The following table summarizes the density of states near the Fermi level and work function of 12 films with (111) faces, as calculated with CP2K 2026.2 at the PBE level. The crystal structures had been relaxed beforehand with PBEsol.

```
crystal,crystal structure,film,DOS within 0.2 eV of the Fermi level (states/eV per atom),work function (eV)
LaB6(111),Pm-3m,11.9 Å,0.11,4.082
Cu(111),fcc,10.3 Å,0.32,4.866
CuAu3(111),Cu3Au type,4.6 Å,0.32,5.221
TiPt3(111),Cu3Au type,11.3 Å,0.44,5.223
Co2CuSi3(111),–,"12 Å, Cu at the surface",0.46,4.585
Ir3Mo(111),Cu3Au type,4.4 Å,0.99,5.307
NiW3(111),Cu3Au type,8.9 Å,1.11,4.999
Fe3Pt(111),Cu3Au type,8.5 Å,1.12,4.574
Ru(111),fcc,10.9 Å,1.22,5.005
Nb(111),bcc,13.2 Å,1.25,3.947
AuPd3(111),Cu3Au type,4.5 Å,1.64,5.284
Pd(111),–,"9 Å, Pd at the surface",2.21,5.260
```

Of all entries, Ir3Mo(111) shows the largest work function (5.307 eV) and Nb(111) the smallest (3.947 eV). When the work function is compared with the density of states near the Fermi level, no clear pattern emerges.